# Crystals of space group P3m1: maximum zone-centre phonon frequency without LO shift, Debye temperature and estimated Vickers hardness

The following table collects the calculated maximum zone-centre phonon frequency without LO shift, Debye temperature and estimated Vickers hardness of 16 crystals of space group P3m1. The calculations were carried out in UPET 0.3.1 at the PET-OMAD-S level.

```
crystal      max. phonon at Γ, no LO shift (cm⁻¹)  elastic Debye temperature (K)  estimated Vickers hardness (GPa)
In3SbAsP                                    301.1                          220.7                              3.41
GaInBSb3                                    528.7                          229.5                              3.74
Ga2In4As3N3                                 574.0                          251.5                              3.77
Al2InSbP2                                   408.2                          298.5                              4.08
Al3Ga2BSb6                                  517.1                          267.3                              4.36
Al3In3As5P                                  418.3                          285.6                              4.38
AlGaInAs3                                   354.8                          284.4                              4.61
Ga4SbAs3                                    250.2                          283.2                              4.97
Si2Sn                                       447.3                          329.7                              4.97
Al2InAsP2                                   413.3                          353.6                              5.10
Al3BAs2P2                                   677.9                          453.9                              6.64
Si7Ge5                                      479.0                          423.4                              6.94
Al3GaP2N2                                   690.1                          521.5                              7.47
InAlN2                                      701.7                          510.4                             10.67
AlGaBN3                                    1078.7                          741.3                             14.76
Si7GeC8                                     892.3                         1028.3                             25.67
```

With respect to the maximum zone-centre phonon frequency without LO shift, the extremes are AlGaBN3 at 1078.7 cm⁻¹ and Ga4SbAs3 at 250.2 cm⁻¹. The maximum zone-centre phonon frequency without LO shift and the Debye temperature tend to rise together across the table.

Of GaInBSb3 and Al2InSbP2, it is GaInBSb3 that has the higher maximum zone-centre phonon frequency without LO shift (528.7 cm⁻¹, against 408.2 cm⁻¹ for Al2InSbP2). Its Debye temperature, however, is lower: 229.5 K against 298.5 K. Averaged over the 4 crystals that contain nitrogen, the maximum zone-centre phonon frequency without LO shift is 761.1 cm⁻¹, compared with 474.0 cm⁻¹ for the others. The calculations do not show which of these crystals can actually be prepared. Some have been described only theoretically.